Results for crystals of space group Pmm2 that contain iodine: lattice parameter b, formation energy and maximum zone-centre phonon frequency without LO shift

The table lists lattice parameter b, formation energy and maximum zone-centre phonon frequency without LO shift for 7 crystals of space group Pmm2 that contain iodine. All values were calculated with MACE-MPA-0 in MACE 0.3.16.

```
crystal  b (Å)  formation energy (eV/atom)  max. phonon at Γ, no LO shift (cm⁻¹)
MgZnPI    4.31                     -0.5968                                348.26
MgNiPI    4.26                     -0.3443                                310.46
SrHgPI    6.13                     -0.7509                                304.96
SrCaPI    4.84                     -1.1975                                285.46
BaZnAsI   6.54                     -0.8359                                278.28
CaZnAsI   4.70                     -0.7898                                270.06
CaCdAsI   4.76                     -0.7846                                248.61
```

The lattice parameter b is largest for BaZnAsI (6.54 Å) and smallest for MgNiPI (4.26 Å). In general, the higher the formation energy, the smaller the lattice parameter b. One exception is SrHgPI against CaZnAsI. SrHgPI has the higher formation energy (-0.7509 eV/atom against -0.7898 eV/atom), but its lattice parameter b is larger: 6.13 Å against 4.70 Å.